The minimum direct gap and mean nearest-neighbour distance of 12 films with (11-20) faces are collected here. Each value is the result of a calculation with PBEsol in GPAW 26.7.0.

```json
[
  {"crystal": "TiSiC2(11-20)", "crystal structure": "R3m", "film": "6.3 Å", "minimum direct gap (eV)": 0.880, "mean nearest-neighbour distance (Å)": 1.8756},
  {"crystal": "AlBP2(11-20)", "crystal structure": "R3m", "film": "8.8 Å", "minimum direct gap (eV)": 0.831, "mean nearest-neighbour distance (Å)": 2.0436},
  {"crystal": "ZnCdNCl(11-20)", "crystal structure": "R3m", "film": "5.2 Å", "minimum direct gap (eV)": 0.974, "mean nearest-neighbour distance (Å)": 2.0594},
  {"crystal": "MgPbSeC(11-20)", "crystal structure": "R3m", "film": "3.9 Å", "minimum direct gap (eV)": 0.731, "mean nearest-neighbour distance (Å)": 2.2220},
  {"crystal": "SrCdF4(11-20)", "crystal structure": "R-3m", "film": "5.9 Å", "minimum direct gap (eV)": 4.124, "mean nearest-neighbour distance (Å)": 2.3064},
  {"crystal": "Li2S(11-20)", "crystal structure": "P6_3/mmc", "film": "9.7 Å", "minimum direct gap (eV)": 3.152, "mean nearest-neighbour distance (Å)": 2.3107},
  {"crystal": "ZnSe(11-20)", "crystal structure": "wurtzite", "film": "4.0 Å", "minimum direct gap (eV)": 2.762, "mean nearest-neighbour distance (Å)": 2.3631},
  {"crystal": "AlInAsP(11-20)", "crystal structure": "R3m", "film": "4.1 Å", "minimum direct gap (eV)": 1.960, "mean nearest-neighbour distance (Å)": 2.3922},
  {"crystal": "AlInSbP(11-20)", "crystal structure": "P3m1", "film": "4.2 Å", "minimum direct gap (eV)": 1.780, "mean nearest-neighbour distance (Å)": 2.4326},
  {"crystal": "CdSnP2(11-20)", "crystal structure": "P3m1", "film": "8.3 Å", "minimum direct gap (eV)": 0.641, "mean nearest-neighbour distance (Å)": 2.4729},
  {"crystal": "GeSn2Te2S(11-20)", "crystal structure": "P3m1", "film": "4.2 Å", "minimum direct gap (eV)": 1.068, "mean nearest-neighbour distance (Å)": 2.6801},
  {"crystal": "Ca2TeSe(11-20)", "crystal structure": "R3m", "film": "9.5 Å", "minimum direct gap (eV)": 2.488, "mean nearest-neighbour distance (Å)": 2.8157}
]
```

The minimum direct gap and the mean nearest-neighbour distance show no clear relation in this table. The mean nearest-neighbour distance ranges from 1.8756 Å for TiSiC2(11-20) to 2.8157 Å for Ca2TeSe(11-20).